## Effective hole mass and effective electron mass across crystals of space group P3m1

This page collects 12 crystals of space group P3m1 together with their effective hole mass and effective electron mass, which we calculated with r2SCAN+rVV10 using VASP. Structure relaxation was done separately with PBE+D3(BJ) before the calculations shown here. Unlike the other columns, the mean atomic mass comes straight from the formula rather than from the calculations.

| crystal | hole mass (mₑ) | electron mass (mₑ) | mean atomic mass (u) |
|---|---|---|---|
| Hf2SeS3 | 0.3 | 0.60 | 89 |
| Al4TeSeS2 | 0.3 | 0.77 | 47 |
| Ga2In2TeSe3 | 0.6 | 0.09 | 92 |
| GaIn3Se4 | 0.2 | 0.11 | 91 |
| In4TeSeS2 | 0.5 | 0.11 | 91 |
| Ga6In2TeSe7 | 0.2 | 0.12 | 83 |
| Sn3Se5S | 0.6 | 0.29 | 87 |
| ZrHf2Se2S4 | 0.3 | 0.55 | 82 |
| TiSn2Se3S3 | 0.2 | 0.79 | 69 |
| Mo2Se3S | 0.8 | 0.54 | 77 |
| In4Te2SeS | 0.1 | 0.07 | 103 |
| Ga4TeSeS2 | 0.3 | 0.16 | 69 |

TiSn2Se3S3 shows the largest effective electron mass in this set, 0.79 mₑ, and In4Te2SeS the smallest, 0.07 mₑ. As a rule of thumb for this table, a higher mean atomic mass goes along with a smaller effective electron mass, though not in every case. One exception to this is Hf2SeS3, which has a higher mean atomic mass than Ga4TeSeS2 (89 u against 69 u), yet its effective electron mass of 0.60 mₑ is larger than the 0.16 mₑ of Ga4TeSeS2.

Not every crystal here is necessarily one that can be made. Calculations of this kind do not settle that question, and some entries exist only on paper.